## Calculated density of states near the Fermi level, work function and surface energy of films that contain nickel

Below are density of states near the Fermi level, work function and surface energy of 9 films that contain nickel, all computed with PBEsol in VASP.

```
crystal,crystal structure,film,DOS within 0.2 eV of the Fermi level (states/eV per atom),work function (eV),surface energy (J/m²)
NiSi2(111),fluorite,6.2 Å,0.441,4.57,1.259
NiRuGe4(11-20),R-3m,8.1 Å,0.539,4.61,1.128
Fe2CoNiB2(110),Fmm2,3.6 Å,0.857,4.55,2.790
Fe3Ni2Pt(100),Cmmm,5.4 Å,1.006,4.89,2.639
Fe2Ni(110),I4/mmm,5.2 Å,1.080,4.61,2.762
Fe2Ni3(10-11),R-3m,8.5 Å,1.083,4.66,2.739
Fe3Ni2(100),C2/m,5.7 Å,1.118,4.72,2.497
NiMo3(111),Cu3Au type,6.6 Å,1.304,4.90,2.882
Ni4Pd(100),C2/m,7.2 Å,1.747,4.93,2.272
```

The work function is mostly larger where the density of states near the Fermi level is higher. Fe2Ni3(10-11) and Fe3Ni2Pt(100) break the pattern. The density of states near the Fermi level of Fe2Ni3(10-11) is higher (1.083 states/eV per atom against 1.006 states/eV per atom), but its work function is smaller (4.66 eV against 4.89 eV). The density of states near the Fermi level is highest for Ni4Pd(100), at 1.747 states/eV per atom, and lowest for NiSi2(111), at 0.441 states/eV per atom.